To get a feel for how such data can be read, we start from a table of 6 crystals that contain lutetium. Their effective hole mass and band gap were calculated with WC in SIESTA 5.4.2. Before these calculations, the crystal structures had already been relaxed with a different method, PBE. The mean atomic mass in the table is not a result of the calculations. It follows directly from the chemical formula.

```
crystal     structure  hole mass (mₑ)  mean atomic mass (u)  band gap (eV)
LaLuY2O6         P3m1            1.23                 58.77            3.8
LuScAl2O6       P-3m1            1.12                 36.99            3.7
LuNbSiGeO8      I-4m2            4.09                 41.38            2.7
Lu2TaNbO8          P2            1.91                 62.65            3.5
LuScGa2O6       P-3m1            1.12                 45.54            2.3
LuNbSi2O8       I-4m2            2.81                 37.67            2.6
```

Knowing the effective hole mass of a crystal in this table does not tell us much about its band gap, since the two show no clear relation here. The mean effective hole mass is 2.94 mₑ for the 3 crystals that contain niobium and 1.16 mₑ for the crystals that remain. A calculation of this kind does not reveal whether each crystal can be made in practice, and some of the crystals here exist only on paper.